For 11 crystals of two elements, mean nearest-neighbour distance, density and formation energy were calculated with RPBE using VASP. The results are given below.

| crystal | structure | mean nearest-neighbour distance (Å) | density (g/cm³) | formation energy (eV/atom) |
|---|---|---|---|---|
| Al2O3 | R-3 | 1.877 | 3.604 | -2.76 |
| MgO2 | Pa-3 | 1.721 | 3.090 | -1.55 |
| NbN | rock salt | 2.219 | 8.120 | -0.82 |
| MgO2 | I4_1/amd | 2.019 | 2.333 | -0.72 |
| NbAl2 | P6_222 | 2.748 | 4.688 | -0.14 |
| Mn3Ir | P6_3/mmc | 2.468 | 12.523 | -0.12 |
| LiGa2 | fluorite | 2.635 | 4.317 | -0.02 |
| Cu2Te | Imm2 | 2.537 | 6.160 | 0.07 |
| Cu2Te | antifluorite | 2.708 | 6.917 | 0.08 |
| Co3Cu | Cu3Au type | 2.536 | 8.648 | 0.12 |
| CoCu3 | Cu3Au type | 2.584 | 8.488 | 0.18 |

The highest formation energy in the table belongs to CoCu3 (0.18 eV/atom), the lowest to Al2O3 (-2.76 eV/atom). A larger mean nearest-neighbour distance mostly goes with a higher formation energy in this table. NbAl2 and Co3Cu do not follow this tendency. NbAl2 has the larger mean nearest-neighbour distance (2.748 Å against 2.536 Å), but its formation energy is lower (-0.14 eV/atom against 0.12 eV/atom). Averaged over the 3 entries that contain oxygen, the formation energy is -1.68 eV/atom, compared with -0.08 eV/atom for the rest.